### Calculated density of states near the Fermi level, maximum atomic spin moment and surface energy of films with (100) faces

For 12 films with (100) faces, the density of states near the Fermi level, maximum atomic spin moment and surface energy given here were calculated with PBEsol, using VASP.

| crystal | crystal structure | film | DOS within 0.2 eV of the Fermi level (states/eV per atom) | max. spin moment of an atom (μB) | surface energy (J/m²) |
|---|---|---|---|---|---|
| Mn2Fe2Co(100) | C2/m | 17.2 Å | 1.30 | 2.912 | 3.204 |
| Fe3Ni2(100) | C2/m | 17.0 Å | 1.10 | 2.617 | 2.480 |
| NiCu(100) | C2/m | 13.6 Å | 1.06 | 0.482 | 2.354 |
| FeNi(100) | C2 | 6.0 Å | 1.01 | 2.800 | 2.364 |
| Fe3Ni2Pt(100) | Cmmm | 5.4 Å | 1.01 | 3.030 | 2.639 |
| MnCo2WP2(100) | Pmn2_1 | 5.3 Å | 1.00 | 3.069 | 2.623 |
| CaFe2As2(100) | I4/mmm | 7.9 Å | 0.82 | 1.816 | 1.589 |
| LaCoAgGe2(100) | I-4m2 | 4.2 Å | 0.73 | 0.000 | 1.165 |
| GaFe2N(100) | P2_1 | 8.1 Å | 0.69 | 2.200 | 1.151 |
| MgMnGe(100) | P4/nmm | 7.7 Å | 0.66 | 2.795 | 1.516 |
| CsMnP(100) | P4/nmm | 5.7 Å | 0.59 | 2.648 | 0.596 |
| CsCuBrCl2(100) | Cmcm | 7.2 Å | 0.58 | 0.491 | 0.152 |

A tendency can be seen for the surface energy to be higher in those crystals whose maximum atomic spin moment is larger. CsMnP(100) and NiCu(100) illustrate that the relation is not strict: CsMnP(100) has the larger maximum atomic spin moment of the two (2.648 μB against 0.482 μB), yet the lower surface energy (0.596 J/m² against 2.354 J/m²). Of the crystals listed, 4 contain manganese. Their maximum atomic spin moment averages 2.856 μB, while the remaining crystals average 1.679 μB.